Computed elastic constant C11, shear modulus and elastic constant C12 of crystals that contain ruthenium

I ran PBEsol calculations in Quantum ESPRESSO 7.5 for 9 crystals that contain ruthenium, and the table gives the resulting elastic constant C11, shear modulus and elastic constant C12.

```
crystal	structure	C11 (GPa)	shear modulus (GPa)	C12 (GPa)
Ru3Mo	Cu3Au type	482.33	180.0	250.15
NbRuCN	R3m	595.52	75.8	222.85
IrRu2	CdI2 type	715.20	236.5	204.85
RuWSi	half-Heusler	325.07	86.1	202.49
NiRu3	P-6m2	562.82	162.3	196.90
Ga2IrRu	Heusler	385.81	106.7	168.33
V2RuW	Heusler	497.91	126.1	162.46
VRuSb	half-Heusler	254.30	49.7	141.63
LiIn2Ru	Heusler	137.87	46.5	94.96
```

LiIn2Ru shows the lowest shear modulus (46.5 GPa), and IrRu2 the highest (236.5 GPa). On the whole, the elastic constant C11 follows the shear modulus: where the shear modulus is higher, the elastic constant C11 is usually higher too. One departure from the trend: Ru3Mo has a higher shear modulus than NbRuCN (180.0 GPa versus 75.8 GPa), while its elastic constant C11 is lower (482.33 GPa versus 595.52 GPa).